Each row holds one of 9 crystals of 5 elements. The columns give Poisson's ratio, volume per atom and Debye temperature. The values come from calculations with PET-MAD-S 1.6 in UPET.

\begin{tabular}{lrrr}
\hline
crystal & Poisson's ratio & volume per atom (Å³) & elastic Debye temperature (K) \\
\hline
Zn2Pb2SbAsP2 (P1) & 0.291 & 26.561 & 229.59 \\
Y2Sc4AlGaN8 (P1) & 0.218 & 11.716 & 708.07 \\
AlGa5As3P2N (Pm) & 0.255 & 19.819 & 381.73 \\
Mg2ZnHgTe3S (Pmm2) & 0.325 & 29.825 & 194.97 \\
Cs4Ca4SbAs2P (I4mm) & 0.256 & 38.170 & 178.27 \\
Al2In4SbAs3P2 (P1) & 0.286 & 26.487 & 278.42 \\
Hg2GeSnSb3P (P1) & 0.320 & 30.680 & 181.32 \\
Mg3ZnSi2Sn2N8 (C2) & 0.264 & 12.092 & 623.09 \\
CsRbSI3Br3 (R3m) & 0.276 & 37.467 & 114.81 \\
\hline
\end{tabular}

Crystals with a higher Debye temperature mostly have a smaller volume per atom. The rule has exceptions. The tendency fails for Cs4Ca4SbAs2P and CsRbSI3Br3. The Debye temperature is 178.27 K for Cs4Ca4SbAs2P and 114.81 K for CsRbSI3Br3. The volume per atom is 38.170 Å³ for Cs4Ca4SbAs2P and 37.467 Å³ for CsRbSI3Br3, so that of Cs4Ca4SbAs2P is larger. Of the crystals in the table, Y2Sc4AlGaN8 has the highest Debye temperature, at 708.07 K. The lowest Debye temperature belongs to CsRbSI3Br3, at 114.81 K.

A calculated crystal need not be one that can be made. Several of these exist only on paper.